### Point defects in crystals that contain arsenic: outward shift of the neighbours, maximum shift of a host atom, gap between filled and empty levels and defect formation energy

Calculated values of outward shift of the neighbours, maximum shift of a host atom, gap between filled and empty levels and defect formation energy are given below for 7 point defects in crystals that contain arsenic. All calculations used LDA and were run in GPAW.

| crystal | crystal structure | defect | mean outward shift of neighbours (Å) | max. shift of a host atom (Å) | gap between filled and empty levels (eV) | defect formation energy (eV) |
|---|---|---|---|---|---|---|
| InAs | zinc blende | As-on-In antisite, cell of 32 atoms | -0.015 | 0.015 | 0.3 | 1.307 |
| Ga5As4P | R3m | P-on-As antisite (site 4 of 4), cell of 30 atoms | -0.058 | 0.059 | 0.7 | -0.131 |
| Ga2AsP | Cmm2 | As-on-P antisite (site 2 of 2), cell of 32 atoms | 0.059 | 0.060 | 1.1 | 0.153 |
| Al2Ga4As3P3 | P3m1 | P-on-As antisite (site 3 of 3), cell of 36 atoms | -0.060 | 0.065 | 0.9 | -0.174 |
| GaAlAs2 | P-4m2 | Ga-on-As antisite, cell of 32 atoms | 0.007 | 0.119 | 0.0 | 2.626 |
| AlGa4As5 | Cm | As vacancy (site 5 of 5), cell of 29 atoms | -0.295 | 0.536 | 0.0 | 3.467 |
| GaAs | wurtzite | As vacancy, cell of 35 atoms | -0.264 | 0.591 | 0.0 | 2.616 |

Averaged over the 3 crystals that contain phosphorus, the gap between filled and empty levels is 0.9 eV. For the others the mean is 0.1 eV. There is a general tendency for the gap between filled and empty levels to be smaller where the defect formation energy is higher. The As-on-P antisite in Ga2AsP and the P-on-As antisite in Ga5As4P are an exception: the defect formation energy of the As-on-P antisite in Ga2AsP is higher (0.153 eV against -0.131 eV), but its gap between filled and empty levels of 1.1 eV is larger than that of the P-on-As antisite in Ga5As4P (0.7 eV). Energies are for neutral defects, referenced to the pure elements as the source and sink of atoms.